# Change in volume per atom and substitution energy: results for point defects in crystals that contain sulfur

This table holds change in volume per atom and substitution energy for 10 point defects in crystals that contain sulfur. The calculations used PBEsol as implemented in VASP 6.6.1.

| crystal | crystal structure | defect | change in volume (%) | substitution energy (eV) |
|---|---|---|---|---|
| Hg2TeS | P3m1 | Ga-doped, cell of 36 atoms | −0.5 | −0.599 |
| Cs6ZnSnS6 | Cm | Cl-doped, cell of 28 atoms | 0.7 | −0.163 |
| Ag3SbS3 | R3c | Si-doped, cell of 28 atoms | −3.0 | 0.278 |
| SnPb3S4 | P4/mmm | Tl-doped, cell of 32 atoms | 0.2 | 0.314 |
| HfZnCu2S4 | I-4 | Ag-doped, cell of 32 atoms | 1.7 | 0.371 |
| Na2TiCuS4 | P-6m2 | Nb-doped, cell of 32 atoms | 0.5 | 0.675 |
| Zn2SeS | P3m1 | Cl-doped, cell of 32 atoms | 1.1 | 1.250 |
| TaCuS3 | Pnma | W-doped, cell of 40 atoms | −0.8 | 1.758 |
| MgAl2S4 | Pnma | Ge-doped, cell of 28 atoms | 0.7 | 2.844 |
| Lu2MgS4 | spinel | Ag-doped, cell of 28 atoms | −0.1 | 3.531 |

The largest change in volume per atom is found for Ag-doped HfZnCu2S4 (1.7 %), the smallest change in volume per atom for Si-doped Ag3SbS3 (−3.0 %). There is no clear trend between substitution energy and change in volume per atom among these crystals. Of the crystals, 3 contain zinc. Their mean change in volume per atom is 1.2 %, against −0.4 % for the others.

We treat the defects as neutral. Atoms are exchanged with the pure elements.